Computed formation energy, mean nearest-neighbour distance and density of states near the Fermi level of crystals of space group P2/m

The table lists 20 crystals of space group P2/m. For each, it gives the formation energy, mean nearest-neighbour distance and density of states near the Fermi level. The values were calculated with PBEsol in CP2K 2026.2.

```
crystal    formation energy (eV/atom)  mean nearest-neighbour distance (Å)  DOS within 0.2 eV of the Fermi level (states/eV per atom)
Au3PdSn4                      -0.2349                               2.7981                                                       0.35
CuAu3Sn4                      -0.1263                               2.7506                                                       0.34
Ta3Ag                          0.2274                               2.7348                                                       0.89
Cr3WSb4                        0.3472                               2.7315                                                       0.66
NiAu3Sn4                      -0.1564                               2.7019                                                       0.41
Nb3Ag                          0.1474                               2.6992                                                       0.73
Ti5Si3Ge2                     -0.5601                               2.6983                                                       0.56
CoAu3Sn4                      -0.0768                               2.6757                                                       0.58
AgMo3                          0.3740                               2.6472                                                       0.79
PdSnTe2S2                     -0.2383                               2.6144                                                       0.29
Ti4Si3Ge                      -0.5876                               2.6017                                                       0.52
Ru5Si3Ge2                     -0.4899                               2.5351                                                       0.17
CaTi2S4                       -1.7195                               2.4710                                                       0.60
VPdTe2S2                      -0.3878                               2.4515                                                       0.64
Co5Si3Ge2                     -0.2495                               2.3890                                                       0.56
ZrHf2TiN4                     -1.9882                               2.2119                                                       0.35
ZrHf2WN4                      -1.5686                               2.2085                                                       0.29
ZrHf2MoN4                     -1.6491                               2.2085                                                       0.25
HfTiNb2N4                     -1.6494                               2.1639                                                       0.39
WMo3N4                        -0.6326                               2.1540                                                       0.44
```

Mean nearest-neighbour distance and formation energy tended to rise together. A larger mean nearest-neighbour distance usually came with a higher formation energy. Compare Au3PdSn4 with AgMo3. The mean nearest-neighbour distance of Au3PdSn4 was 2.7981 Å, that of AgMo3 was 2.6472 Å. The formation energy came to -0.2349 eV/atom and 0.3740 eV/atom. So the formation energy of Au3PdSn4 was lower, against the tendency. The largest mean nearest-neighbour distance belonged to Au3PdSn4. It came to 2.7981 Å. The smallest belonged to WMo3N4, at 2.1540 Å. CaTi2S4 and VPdTe2S2 had nearly the same mean nearest-neighbour distance, 2.4710 Å and 2.4515 Å. Their formation energy differed clearly: -1.7195 eV/atom against -0.3878 eV/atom.